The density and Young's modulus of 12 crystals that contain germanium were computed at the SevenNet-0 level with SevenNet 0.13.0. The table below gives the results.

```
crystal,structure,density (g/cm³),Young's modulus (GPa)
Mg2Ge,antifluorite,3.05,53
Ca6GeSnO2,P4/mmm,3.51,79
Na2ZnGeO4,C222_1,3.65,61
SiGe,Imm2,3.79,85
ZrSi4Ge4SnC2,Pmm2,4.62,70
ZnGeAs2,I-42d,5.08,47
Zr3Ge3N8,R3,5.10,92
ScZn2Ge,P4/mmm,6.09,59
SiGe4SnN8,R3m,6.20,295
Ti3Co2NiSiGe2,Pm,6.70,143
Ta2Si3Ge,C2,9.40,164
V5W3Ge,Fmm2,11.26,98
```

Across the table, the Young's modulus ranged from 47 GPa for ZnGeAs2 to 295 GPa for SiGe4SnN8. Where the Young's modulus was higher, the density was usually higher too.

Ca6GeSnO2 and ZnGeAs2 went against this tendency. Ca6GeSnO2 had the higher Young's modulus (79 GPa against 47 GPa), yet its density (3.51 g/cm³) was lower than that of ZnGeAs2 (5.08 g/cm³). The mean Young's modulus was 151 GPa for the 5 crystals that contain silicon and 70 GPa for all other entries.